We ran LAK calculations in VASP 6.6.1 for 9 crystals that contain sulfur, and the table gives their minimum direct gaps. The geometries were taken from an earlier relaxation with r2SCAN. Unlike the other columns, the mean atomic mass comes from the formula and was not calculated.

| crystal | structure | minimum direct gap (eV) | mean atomic mass (u) |
|---|---|---|---|
| MgSO4 | Cmcm | 6.8 | 20 |
| Zn3Se2S | P3m1 | 2.4 | 64 |
| P2S5 | Fdd2 | 2.1 | 32 |
| KSbS2 | C2/c | 1.9 | 56 |
| Pb6SeS5 | P-6m2 | 1.9 | 124 |
| AgGaS2 | P-4m2 | 1.5 | 60 |
| ZnCd5Se3S3 | P3m1 | 1.5 | 80 |
| Pb2TeS | R-3m | 1.2 | 144 |
| ZnSn2Pb3S6 | P4mm | 0.7 | 93 |

The largest minimum direct gap in the table belongs to MgSO4, at 6.8 eV. At the other end is ZnSn2Pb3S6, with 0.7 eV. Crystals with a larger minimum direct gap mostly have a lower mean atomic mass. Compare Zn3Se2S with KSbS2. With 2.4 eV, Zn3Se2S has a larger minimum direct gap than KSbS2 (1.9 eV), and still its mean atomic mass of 64 u is higher than that of KSbS2, which is 56 u.